# Crystals of two elements: minimum optical phonon frequency, maximum zone-centre phonon frequency without LO shift and formation energy

Calculated values of minimum optical phonon frequency, maximum zone-centre phonon frequency without LO shift and formation energy for 18 crystals of two elements are collected in the table. The calculations used MACE-MPA-0 in MACE.

\begin{tabular}{lrrrr}
\hline
crystal & structure & min. optical phonon at Γ (cm⁻¹) & max. phonon at Γ, no LO shift (cm⁻¹) & formation energy (eV/atom) \\
\hline
TlBi2 & P6/mmm & 30 & 68 & -0.04 \\
CaIr2 & cubic Laves & 53 & 206 & -0.46 \\
Zn3Au & P-6m2 & 55 & 174 & -0.07 \\
CaIn3 & Cu3Au type & 65 & 159 & -0.34 \\
AgPt & R-3m & 67 & 165 & -0.05 \\
V3Co & Pm-3n & 73 & 177 & -0.18 \\
CuPt8 & I4/mmm & 78 & 172 & -0.05 \\
TaB2 & P6\_3/mmc & 80 & 805 & -0.68 \\
TaCu & R-3m & 84 & 170 & 0.25 \\
ZrZn2 & cubic Laves & 93 & 190 & -0.30 \\
NbAu & P4/mmm & 94 & 129 & 0.04 \\
NiRu & R-3m & 107 & 174 & 0.17 \\
Al4Ni3 & C2/m & 118 & 397 & -0.50 \\
NbRh3 & Cu3Au type & 123 & 191 & -0.52 \\
Al3Rh & Cu3Au type & 129 & 339 & -0.51 \\
TiGa & P4/mmm & 163 & 243 & -0.48 \\
GaFe3 & Fm-3m & 195 & 235 & -0.11 \\
MoB4 & Immm & 282 & 829 & -0.18 \\
\hline
\end{tabular}

Of the crystals in the table, TaCu has the highest formation energy, 0.25 eV/atom, and TaB2 the lowest formation energy, -0.68 eV/atom. In most cases, the formation energy is lower where the maximum zone-centre phonon frequency without LO shift is higher.

MoB4 runs against this: its maximum zone-centre phonon frequency without LO shift is higher than that of NbRh3 (829 cm⁻¹ against 191 cm⁻¹), yet its formation energy, -0.18 eV/atom, is higher than the -0.52 eV/atom of NbRh3. Comparing Zn3Au with CaIn3 gives a further exception: the maximum zone-centre phonon frequency without LO shift is higher for Zn3Au (174 cm⁻¹) than for CaIn3 (159 cm⁻¹), but the formation energy is higher for Zn3Au (-0.07 eV/atom) than for CaIn3 (-0.34 eV/atom).